Films with (100) faces that contain arsenic: surface energy and mean nearest-neighbour distance

Here you will find 10 films with (100) faces that contain arsenic, each with its surface energy and mean nearest-neighbour distance as calculated in UPET at the PET-OMat-S level.

```
crystal,crystal structure,film,surface energy (J/m²),mean nearest-neighbour distance (Å)
In2SbAs(100),Pmn2_1,6.8 Å,0.40,2.7228
SrNiAgAs2(100),I-4m2,8.5 Å,0.59,2.5914
Li4NiPdAs4(100),C2/m,18.9 Å,0.25,2.5469
In5As2P3(100),Imm2,4.3 Å,0.42,2.5450
Ga3SbAs2(100),Imm2,8.3 Å,0.48,2.5080
TiAlPdAs(100),Pmn2_1,5.4 Å,1.14,2.4742
AlGa2As2P(100),I-4m2,7.9 Å,0.65,2.4155
Al2CuAsSe2(100),I-4m2,7.9 Å,0.49,2.4115
Al3AsP2(100),I-4m2,9.9 Å,0.82,2.3764
RuAs2(100),Pnnm,5.5 Å,1.80,2.3651
```

In general, where the mean nearest-neighbour distance is larger, the surface energy is lower, with some exceptions. SrNiAgAs2(100) does not fit this tendency. Its mean nearest-neighbour distance is larger than that of In5As2P3(100) (2.5914 Å against 2.5450 Å), yet its surface energy is higher (0.59 J/m² against 0.42 J/m²).

TiAlPdAs(100) and Al2CuAsSe2(100) are a further exception. TiAlPdAs(100) has the larger mean nearest-neighbour distance (2.4742 Å against 2.4115 Å), yet its surface energy is higher (1.14 J/m² against 0.49 J/m²). Take Al3AsP2(100) and RuAs2(100): their mean nearest-neighbour distance hardly differs (2.3764 Å versus 2.3651 Å), yet their surface energy is 0.82 J/m² and 1.80 J/m².